The table covers 13 crystals that contain molybdenum. Its columns give the volume per atom, density and density of states near the Fermi level, computed with LDA in Quantum ESPRESSO 7.5.

```
crystal	volume per atom (Å³)	density (g/cm³)	DOS within 0.2 eV of the Fermi level (states/eV per atom)
MoSi2 (I4/mmm)	13.1	6.45	0.08
MoC (WC type)	10.0	8.94	0.21
WMoC2S2 (Cm)	11.9	8.55	0.36
TiMoN2 (P6_3/mmc)	9.4	7.55	0.39
TiMo7 (C2/m)	15.0	9.98	0.49
Nb2W2Mo (I4/mmm)	15.9	13.54	0.53
WMo4 (I4/m)	15.1	12.47	0.57
MoC (rock salt)	10.0	8.94	0.62
TiRu2MoN2 (P4mm)	11.4	9.05	0.77
Al2Ru3Mo3 (R32)	14.0	9.54	0.79
Ru5Mo (Cm)	13.4	12.43	0.82
PtMo3 (Pm-3n)	15.0	13.39	0.99
Mo2SiGe (Heusler)	14.0	8.68	1.11
```

On the whole, a crystal with a higher density also has a larger volume per atom. This is a tendency, not a law. MoC (WC type) and MoSi2 break the pattern. With 8.94 g/cm³ against 6.45 g/cm³, MoC (WC type) has the higher density. Its volume per atom of 10.0 Å³ is smaller than the 13.1 Å³ of MoSi2. To find the density, divide the mean atomic mass (in u) by the volume per atom (in Å³). Then multiply by 1.6605 for g/cm³. For the 3 crystals that contain carbon, the volume per atom averages 10.6 Å³. For all the others it averages 13.6 Å³.

With LDA, expect volumes slightly below measured values. The densities will be slightly high as a result.